**Table of outward shift of the neighbours and defect formation energy for point defects in crystals that contain sulfur**

Here we look at 9 point defects in crystals that contain sulfur. Their outward shift of the neighbours and defect formation energy were calculated with MACE-MPA-0 in MACE 0.3.16 and are given in the table.

```
crystal,crystal structure,defect,mean outward shift of neighbours (Å),defect formation energy (eV)
ReMoTe2S2,Imm2,"Re vacancy, cell of 23 atoms",-0.1,2.34
SnPbSeS,R3m,"Se-on-Sn antisite, cell of 28 atoms",0.1,1.75
GaS,–,"Ga vacancy, sheet, cell of 35 atoms",0.1,2.74
CdZnS2,Pm,"Zn-on-S antisite (site 5 of 6), cell of 24 atoms",0.1,3.49
Zn2SeS,Cm,"Zn vacancy (site 2 of 6), cell of 23 atoms",-0.1,2.94
ScS,rock salt,"Sc vacancy, cell of 31 atoms",0.0,-2.67
MgAl2S4,Pnma,"Al-on-Mg antisite, cell of 28 atoms",-0.1,1.44
SnSeS,–,"Se-on-Sn antisite, sheet, cell of 36 atoms",0.0,1.82
ZnCd5Se5S,P3m1,"Cd vacancy (site 3 of 5), cell of 35 atoms",-0.2,2.40
```

The outward shift of the neighbours does not follow the defect formation energy in any obvious direction for this set. The Zn-on-S antisite in CdZnS2 has the highest defect formation energy here, 3.49 eV, while the Sc vacancy in ScS has the lowest defect formation energy, -2.67 eV. Taking only the 3 crystals that contain zinc, we get a mean defect formation energy of 2.94 eV. The other crystals give 1.24 eV.

Each defect is neutral, and its energy is computed for atoms exchanged with the pure elements.